**Table of phonon-limited resistivity at 300 K and basal-plane product of resistivity and mean free path for crystals that contain cobalt**

The table below lists the phonon-limited resistivity at 300 K and basal-plane product of resistivity and mean free path of 14 crystals that contain cobalt, all calculated with r2SCAN in the unnamed plane-wave code.

\begin{tabular}{lrr}
\hline
crystal & resistivity from phonons at 300 K (μΩ cm) & basal-plane product of resistivity and mean free path (×10⁻¹⁶ Ω m²) \\
\hline
CoAuSn2 (P-3m1) & 11.29 & 7.943 \\
AlGa2Co2 (P-3m1) & 17.98 & 8.042 \\
NbCo2Rh (P4/mmm) & 10.18 & 10.451 \\
CoRu2 (P-62m) & 28.10 & 10.573 \\
AlCo2Si2 (P-3m1) & 8.34 & 12.039 \\
TaAlCoPt (P4mm) & 14.73 & 12.149 \\
Al3Co2Ru (P4/mmm) & 6.42 & 12.256 \\
CoTe2 (CdI2 type) & 26.43 & 12.593 \\
Al3CoNiRu (P3m1) & 8.51 & 14.648 \\
Al3Co2Ag (P4/mmm) & 13.64 & 15.476 \\
AlGaCo2 (P4/mmm) & 5.01 & 16.212 \\
CoAuSn4 (P4/mmm) & 18.61 & 16.290 \\
HfCo2Si2 (I4/mmm) & 12.27 & 16.807 \\
LaCo2Ge2 (I4/mmm) & 19.98 & 21.496 \\
\hline
\end{tabular}

With 28.10 μΩ cm, CoRu2 shows the highest phonon-limited resistivity at 300 K in the table, while the lowest phonon-limited resistivity at 300 K, 5.01 μΩ cm, belongs to AlGaCo2. For these entries, knowing the basal-plane product of resistivity and mean free path does not allow the phonon-limited resistivity at 300 K to be judged in any clear way. For AlGaCo2 and CoAuSn4, the basal-plane product of resistivity and mean free path is nearly identical (16.212 ×10⁻¹⁶ Ω m² and 16.290 ×10⁻¹⁶ Ω m²), whereas the phonon-limited resistivity at 300 K differs markedly (5.01 μΩ cm and 18.61 μΩ cm). A mean phonon-limited resistivity at 300 K of 10.66 μΩ cm is found for the 7 entries that contain aluminium, while the remaining entries give 18.12 μΩ cm.